### Ionisation energy, surface energy and mean nearest-neighbour distance across a set of films that contain antimony

This table collects calculated values for 15 films that contain antimony. The properties shown are ionisation energy, surface energy and mean nearest-neighbour distance, and every value comes from PBEsol calculations in VASP 6.6.1.

```
crystal             crystal structure    film  ionisation energy (eV)  surface energy (J/m²)  mean nearest-neighbour distance (Å)
Ga5SbAs2P2(010)                    Cm   6.0 Å                    5.04                   0.73                                 2.39
Al4SbAs2P(010)                     Cm  10.2 Å                    5.23                   0.73                                 2.42
MgZrSb2(11-20)                   R-3m   4.0 Å                    5.10                   0.72                                 2.81
Ga3SbAsP(010)                      Cm   6.1 Å                    4.97                   0.70                                 2.41
Al2Ga3SbAs4(11-20)                R3m   6.1 Å                    5.06                   0.69                                 2.47
Ga4Sb2AsP(010)                     Cm   8.3 Å                    4.82                   0.59                                 2.44
Al3Ga2SbAs4(11-20)                R3m   4.1 Å                    5.39                   0.56                                 2.43
SrAl2InSb(11-20)                 P3m1   4.5 Å                    4.00                   0.55                                 2.82
AlSb(10-10)                  wurtzite   7.5 Å                    4.94                   0.54                                 2.63
InBSbP(11-20)                    P3m1   7.8 Å                    4.75                   0.52                                 2.15
AlIn2Sb3(11-20)                  P3m1   6.8 Å                    4.74                   0.50                                 2.74
In3SbP2(11-20)                   P3m1   8.6 Å                    4.93                   0.49                                 2.58
BiSb(11-20)                       R3m   8.9 Å                    4.36                   0.37                                 2.98
AlIn2Sb2N(11-20)                 P3m1   6.2 Å                    4.78                   0.33                                 2.35
K3Sb(0001)                   P6_3/mmc  10.7 Å                    2.39                   0.20                                 3.53
```

The ionisation energy and the surface energy tend to go together here. In most cases, a crystal whose ionisation energy is higher also has a surface energy that is higher, although there can be exceptions. We can see an exception when we compare Al3Ga2SbAs4(11-20) with Ga5SbAs2P2(010). Al3Ga2SbAs4(11-20) has the higher ionisation energy (5.39 eV against 5.04 eV), and yet its surface energy of 0.56 J/m² is lower than the 0.73 J/m² of Ga5SbAs2P2(010). Likewise, In3SbP2(11-20) and SrAl2InSb(11-20) do not fit the tendency. The ionisation energy of In3SbP2(11-20) (4.93 eV) is higher than that of SrAl2InSb(11-20) (4.00 eV), while the surface energy of In3SbP2(11-20) (0.49 J/m²) is lower than the surface energy of SrAl2InSb(11-20) (0.55 J/m²).